# Calculated electronic permittivity and effective electron mass of crystals of space group Cm that contain oxygen

The electronic permittivity and effective electron mass of 15 crystals of space group Cm that contain oxygen were obtained from PBEsol calculations run in the unnamed code, and the results are tabulated here. No calculation was needed for the mean atomic mass, which followed from the formula.

```json
[
  {"crystal": "Lu3YO6", "electronic relative permittivity": 4.6, "mean atomic mass (u)": 71.0, "electron mass (mₑ)": 0.4},
  {"crystal": "Ba2CuAgO3", "electronic relative permittivity": 4.7, "mean atomic mass (u)": 70.6, "electron mass (mₑ)": 0.8},
  {"crystal": "LuYO3", "electronic relative permittivity": 4.5, "mean atomic mass (u)": 62.4, "electron mass (mₑ)": 1.1},
  {"crystal": "Ba3SrCaO5", "electronic relative permittivity": 4.2, "mean atomic mass (u)": 62.0, "electron mass (mₑ)": 0.6},
  {"crystal": "LuY3O6", "electronic relative permittivity": 4.5, "mean atomic mass (u)": 53.8, "electron mass (mₑ)": 0.8},
  {"crystal": "ScInO3", "electronic relative permittivity": 4.8, "mean atomic mass (u)": 41.6, "electron mass (mₑ)": 0.3},
  {"crystal": "In2SiGeO7", "electronic relative permittivity": 3.7, "mean atomic mass (u)": 40.2, "electron mass (mₑ)": 0.3},
  {"crystal": "NbGa2SbO8", "electronic relative permittivity": 4.4, "mean atomic mass (u)": 40.2, "electron mass (mₑ)": 0.4},
  {"crystal": "YScO3", "electronic relative permittivity": 4.4, "mean atomic mass (u)": 36.4, "electron mass (mₑ)": 2.2},
  {"crystal": "Sc2GeSnO7", "electronic relative permittivity": 4.0, "mean atomic mass (u)": 35.7, "electron mass (mₑ)": 0.5},
  {"crystal": "Al2GaInO6", "electronic relative permittivity": 4.0, "mean atomic mass (u)": 33.5, "electron mass (mₑ)": 0.3},
  {"crystal": "NbAl2SbO8", "electronic relative permittivity": 4.0, "mean atomic mass (u)": 33.1, "electron mass (mₑ)": 0.6},
  {"crystal": "Ga2SiGeO7", "electronic relative permittivity": 3.7, "mean atomic mass (u)": 32.0, "electron mass (mₑ)": 0.3},
  {"crystal": "ScAl2InO6", "electronic relative permittivity": 4.1, "mean atomic mass (u)": 31.0, "electron mass (mₑ)": 0.4},
  {"crystal": "Sc2SiGeO7", "electronic relative permittivity": 3.7, "mean atomic mass (u)": 27.5, "electron mass (mₑ)": 2.2}
]
```

A mean electronic permittivity of 3.7 was found for the 3 crystals that contain silicon, compared with 4.3 for the remaining ones. In most cases, a higher electronic permittivity went with a higher mean atomic mass. The tendency did not hold for ScAl2InO6 and In2SiGeO7. ScAl2InO6 had an electronic permittivity of 4.1 and a mean atomic mass of 31.0 u, while In2SiGeO7 had 3.7 and 40.2 u, so the higher electronic permittivity came with the lower mean atomic mass.